## Crystals of space group R3m: calculated minimum optical phonon frequency and maximum zone-centre phonon frequency without LO shift

The table lists the minimum optical phonon frequency and maximum zone-centre phonon frequency without LO shift of 9 crystals of space group R3m, calculated with PET-OMat-S+D3(BJ) in UPET 0.3.1.

```
crystal      min. optical phonon at Γ (cm⁻¹)  max. phonon at Γ, no LO shift (cm⁻¹)
In2AsP                                  43.4                                 301.9
Zn3CdSeS3                               59.9                                 309.2
InBAsP                                  76.1                                 707.8
ScSb3Te2Se4                             21.5                                 254.5
Al2PN                                  161.1                                 650.4
Mg2AsI                                  41.4                                 350.4
GaAlAs2                                 60.3                                 361.5
ScSb3Te3Se3                             22.4                                 255.2
GaInSe3                                 30.9                                 281.4
```

The highest minimum optical phonon frequency in the set belongs to Al2PN, at 161.1 cm⁻¹, while ScSb3Te2Se4 has the lowest minimum optical phonon frequency, at 21.5 cm⁻¹. Crystals with a higher minimum optical phonon frequency tend to have a higher maximum zone-centre phonon frequency without LO shift as well. The trend does not hold for In2AsP and Mg2AsI. Although the minimum optical phonon frequency of In2AsP is higher (43.4 cm⁻¹ compared with 41.4 cm⁻¹), its maximum zone-centre phonon frequency without LO shift is lower, at 301.9 cm⁻¹ against 350.4 cm⁻¹.